**Calculated degree of spin polarisation near the Fermi level, net spin moment per atom, density and mean nearest-neighbour distance of crystals of three elements**

We calculate degree of spin polarisation near the Fermi level, net spin moment per atom, density and mean nearest-neighbour distance for 9 crystals of three elements with PBEsol, using VASP, and list them below.

| crystal | structure | degree of spin polarisation (%) | net moment per atom (μB) | density (g/cm³) | mean nearest-neighbour distance (Å) |
|---|---|---|---|---|---|
| Ni2PBr | P3m1 | 36 | 0.2 | 5.5 | 2.1891 |
| InFeO3 | P6_3/mmc | 79 | 0.5 | 6.5 | 1.9600 |
| SmNi2Si3 | P6/mmm | 78 | 0.9 | 6.9 | 2.4828 |
| Fe3NiB4 | Pm | 65 | 0.3 | 7.3 | 1.9481 |
| HfVO4 | P4/mmm | 100 | 0.2 | 8.4 | 2.0899 |
| Fe3CoNi | Fmm2 | 41 | 2.0 | 8.7 | 2.4107 |
| VCo4Ni5 | P4/mmm | 70 | 0.8 | 8.9 | 2.4159 |
| MnRu2Ge | Heusler | 93 | 0.8 | 10.5 | 2.5672 |
| FePd2Pt | Heusler | 21 | 1.0 | 13.4 | 2.6502 |

Crystals with a larger mean nearest-neighbour distance tend to have a higher density as well. Not every pair follows the rule. The mean nearest-neighbour distance of Ni2PBr is larger than that of Fe3NiB4, 2.1891 Å against 1.9481 Å, yet its density, 5.5 g/cm³, is lower than that of Fe3NiB4, 7.3 g/cm³.

Of all entries, Ni2PBr shows the lowest density, 5.5 g/cm³, and FePd2Pt the highest density, 13.4 g/cm³. Crystals that contain nickel (5 in the table) average 7.5 g/cm³ in density, against 9.7 g/cm³ for the others.